The values in the table are not measured but calculated: effective electron mass and band gap for 7 crystals that contain strontium, obtained with revPBE in SIESTA 5.4.2. A relaxation with r2SCAN preceded these calculations and provided the crystal structures. The mean atomic mass is taken from the formula, not computed in the calculations.

```
crystal            structure  mean atomic mass (u)  electron mass (mₑ)  band gap (eV)
BaSrTi2O6             P4/mmm                  41.7               0.568            1.8
BaSrHfTiO6              Pmmm                  54.7               0.645            2.4
BaSrHf2O6             P4/mmm                  67.8               0.465            3.7
SrTiO3      cubic perovskite                  36.7               0.557            1.9
BaSrZr2O6             P4/mmm                  50.3               0.493            3.2
BaSrTi2O6               Pmma                  41.7               0.574            1.8
Sr2ZrHfO6             P4/mmm                  54.1               0.508            3.4
```

Here the band gap and the effective electron mass tend to move in opposite directions. Not every pair follows this. Although BaSrHfTiO6 has a larger band gap than BaSrTi2O6 (P4/mmm) (2.4 eV against 1.8 eV), its effective electron mass is larger (0.645 mₑ against 0.568 mₑ). Band gaps calculated with revPBE are usually smaller than measured ones.